Crystals of four elements: minimum direct gaps

Calculations with r2SCAN+D3(BJ), performed in GPAW, provide the minimum direct gaps of the 16 crystals of four elements gathered in the following table. Before these calculations, the crystal structures had been relaxed with PBE+D3(BJ). The mean atomic mass listed in the table follows from the formula alone and was not computed.

```
crystal	minimum direct gap (eV)	mean atomic mass (u)
H6CNF (R3m)	7.120	5.67
Ca2CdSnF8 (P4mm)	3.618	38.60
KCuH2O2 (C2)	2.812	22.78
SiGeN2F2 (Cmmm)	2.463	27.79
AlCuBr2Cl2 (Cm)	2.022	53.54
AlGa3B2N6 (P-6m2)	1.909	28.48
SrPbAsI (Pmm2)	1.356	124.16
Cu2BiSbS4 (P2_1/m)	1.071	73.26
GaInSeS (P-6m2)	1.059	73.89
MgZnAsI (P3m1)	1.020	72.88
CuAuO4F2 (C2)	0.969	45.31
AlBAsN (P-6m2)	0.837	31.68
Cu2BiSbTe4 (P2_1/m)	0.808	121.03
GaIn5Se5S (P3m1)	0.646	89.23
ZnCdAsI (P3m1)	0.607	94.90
CaZnAsI (P3m1)	0.166	76.82
```

The largest minimum direct gap in the table belongs to H6CNF (7.120 eV), and the smallest to CaZnAsI (0.166 eV). A higher mean atomic mass generally goes along with a smaller minimum direct gap in this set.

Not every pair follows this pattern. Although SrPbAsI has a higher mean atomic mass than AlBAsN, 124.16 u versus 31.68 u, its minimum direct gap of 1.356 eV is larger than that of AlBAsN, which is 0.837 eV. If we separate the 4 crystals that contain fluorine from the rest, their mean minimum direct gap is 3.542 eV, against 1.193 eV for the others.